Ionisation energy, band gap and electron affinity for a set of films that contain zirconium

Below are calculated ionisation energy, band gap and electron affinity for 10 films that contain zirconium. The calculations used HSE06@PBE and ran in GPAW 26.7.0. The atom positions and cell shapes come from an earlier relaxation with PBE.

```
crystal,crystal structure,film,ionisation energy (eV),band gap (eV),electron affinity (eV)
ZrGeO4(010),Cmmm,16.9 Å,8.52,2.794,5.721
ZrO2(100),Pca2_1,5.3 Å,8.51,5.632,2.882
ZrHf3O8(010),Immm,10.3 Å,8.21,4.547,3.659
Zr2SiSnO8(100),I-4m2,3.4 Å,7.86,4.078,3.785
MgZrO3(11-20),R3c,8.0 Å,7.79,5.271,2.522
ZrHfSO3(010),–,"10 Å, S at the surface",7.66,3.707,3.957
Zr2SO3(010),–,"10 Å, S at the surface",7.62,3.604,4.011
Sr2ZrHfO6(001),P2_1/c,8.8 Å,6.97,5.103,1.864
ZrGeSO3(001),–,"11 Å, S at the surface",6.72,2.353,4.364
ZrSO(001),P2_13,5.7 Å,6.18,3.522,2.654
```

The electron affinity ranges from 1.864 eV for Sr2ZrHfO6(001) up to 5.721 eV for ZrGeO4(010). Sort the crystals by band gap, and the electron affinity mostly falls as you go. Zr2SiSnO8(100) and ZrSO(001) go against the trend. The band gap is 4.078 eV for Zr2SiSnO8(100) and 3.522 eV for ZrSO(001). But the electron affinity is 3.785 eV for Zr2SiSnO8(100) and 2.654 eV for ZrSO(001), so it is larger for Zr2SiSnO8(100). A further case involves ZrO2(100) and Sr2ZrHfO6(001). With a band gap of 5.632 eV, ZrO2(100) is ahead of Sr2ZrHfO6(001), which has 5.103 eV. But the electron affinity of ZrO2(100) comes to 2.882 eV, and that of Sr2ZrHfO6(001) to 1.864 eV. So the electron affinity of ZrO2(100) is larger.